Maximum shift of a host atom, maximum gap near the Fermi level and outward shift of the neighbours in a set of point defects in crystals that contain silicon

The table below lists the maximum shift of a host atom, maximum gap near the Fermi level and outward shift of the neighbours of 8 point defects in crystals that contain silicon, all calculated with PBEsol in Quantum ESPRESSO.

| crystal | crystal structure | defect | max. shift of a host atom (Å) | max. gap near the Fermi level (eV) | mean outward shift of neighbours (Å) |
|---|---|---|---|---|---|
| Si7Ge3 | R3m | Si-on-Ge antisite (next to 4 Ge), cell of 40 atoms | 0.047 | 0.313 | 0.0 |
| SiGe5N8 | F-43m | N vacancy (next to 3 Ge and 1 Si), cell of 27 atoms | 0.072 | 0.341 | 0.0 |
| Si3Ge3N8 | P-6 | Ge vacancy, cell of 27 atoms | 0.181 | 2.423 | 0.0 |
| SiGe2Sn3N8 | C2/m | Si-on-Sn antisite (6-fold site), cell of 28 atoms | 0.197 | 1.145 | -0.2 |
| SiC | P6_3mc | Si-on-C antisite (site 1 of 2), cell of 32 atoms | 0.291 | 0.402 | 0.2 |
| Tl2SiF6 | Fm-3m | Tl vacancy, cell of 35 atoms | 0.296 | 4.633 | 0.3 |
| SiGeO4 | P2_1 | Ge vacancy, cell of 23 atoms | 0.915 | 2.431 | -0.4 |
| SiO2 | C2 | Si vacancy (site 1 of 2), cell of 35 atoms | 0.942 | 3.480 | -0.2 |

The maximum gap near the Fermi level spans from 0.313 eV for the Si-on-Ge antisite in Si7Ge3 to 4.633 eV for the Tl vacancy in Tl2SiF6. As a rule of thumb for this table, the maximum shift of a host atom is larger in crystals whose maximum gap near the Fermi level is larger. The tendency does not hold everywhere. Compare the Ge vacancy in Si3Ge3N8 and the Si-on-C antisite in SiC: the maximum gap near the Fermi level is 2.423 eV for the Ge vacancy in Si3Ge3N8 and 0.402 eV for the Si-on-C antisite in SiC, while the maximum shift of a host atom is 0.181 Å for the Ge vacancy in Si3Ge3N8 and 0.291 Å for the Si-on-C antisite in SiC, so the maximum shift of a host atom of the Ge vacancy in Si3Ge3N8 is smaller.